### Data for crystals that contain phosphorus: calculated effective hole mass, band gap and effective electron mass

This table collects calculated effective hole mass, band gap and effective electron mass for 9 crystals that contain phosphorus. The method throughout is r2SCAN+D3(BJ), and the program is VASP. All structures were first relaxed with PBEsol. Only then were the listed properties calculated, with a different method. The mean atomic mass is given from the formula of each crystal. No calculation of the structure enters it.

```
crystal       structure  hole mass (mₑ)  mean atomic mass (u)  band gap (eV)  electron mass (mₑ)
SiGeP2O              Cc           0.668                  35.7            1.3               0.397
Al5As3P2            R3m           0.344                  42.2            1.6               0.330
Al3AsP2            P3m1           0.336                  36.3            1.7               0.323
Al5As4P             R3m           0.307                  46.6            1.7               0.321
AlInSbP            P3m1           0.220                  73.6            0.4               0.106
Ga2In3P5            R3m           0.205                  63.9            1.0               0.109
Al2In4As3P3        Pmm2           0.199                  69.2            1.2               0.103
Al4In6SbAs8P         P1           0.168                  77.4            0.9               0.074
Ga5As4P             R3m           0.149                  67.9            1.1               0.077
```

- Broadly, the mean atomic mass moves against the band gap: a larger band gap mostly goes with a lower mean atomic mass.
- Compare Al5As4P with SiGeP2O: the band gap of Al5As4P is larger (1.7 eV against 1.3 eV), while its mean atomic mass is higher (46.6 u against 35.7 u). This runs against the tendency.
- Al2In4As3P3 and Ga2In3P5 likewise go against the tendency. Of the two, Al2In4As3P3 has the larger band gap (1.2 eV, compared with 1.0 eV for Ga2In3P5), and still its mean atomic mass of 69.2 u is higher than the 63.9 u of Ga2In3P5.
- Averaged over the 4 crystals that contain indium, the band gap is 0.9 eV, compared with 1.5 eV for the rest.